## Results for sheets that contain niobium: work function and density of states near the Fermi level

Listed below are the work function and density of states near the Fermi level of 8 sheets that contain niobium, as calculated with rev-vdW-DF2 in VASP. Before these calculations, all structures were relaxed with PBE+D3(BJ).

| crystal | form | work function (eV) | DOS within 0.2 eV of the Fermi level (states/eV per atom) |
|---|---|---|---|
| NbSe2 | 3 layers | 5.8 | 0.901 |
| NbS2 | 2 layers | 6.3 | 0.849 |
| NbWSeS3 | 2 layers | 6.1 | 0.565 |
| NbWS4 | 2 layers | 6.1 | 0.477 |
| NbVSnS6 | 2 layers | 6.0 | 0.443 |
| NbWMoS6 | 2 layers | 6.1 | 0.388 |
| TaNbPdS6 | 2 layers | 5.7 | 0.164 |
| ScNbS4 | 2 layers | 6.3 | 0.117 |

Knowing the density of states near the Fermi level of a crystal here does not tell you much about its work function.